# Computed density and lattice parameter a across crystals of space group Pmm2 that contain arsenic

Calculations with PW91 in VASP gave the density and lattice parameter a shown here. The set covers 6 crystals of space group Pmm2 that contain arsenic. The mean atomic mass was not computed in these runs. It is set by the composition.

```
crystal,density (g/cm³),mean atomic mass (u),a (Å)
AlTlAsP,5.4,84,4.1414
AlGaIn2SbAs3,5.0,84,4.3010
AlGa3SbAs3,4.8,73,4.1479
AlInSbAs,4.7,85,4.3492
AlInAsP,4.1,62,4.1051
YAlAsP,3.4,55,4.1183
```

A larger lattice parameter a usually goes with a higher mean atomic mass in this table. Not all pairs follow the trend. AlGa3SbAs3 has a larger lattice parameter a than AlTlAsP (4.1479 Å vs. 4.1414 Å). Its mean atomic mass is lower, though: 73 u vs. 84 u. Among the 3 crystals that contain phosphorus, the mean lattice parameter a is 4.1216 Å. Among the others it is 4.2660 Å. Some of these crystals exist only on paper. Whether all of them can be made is not shown by calculations like these.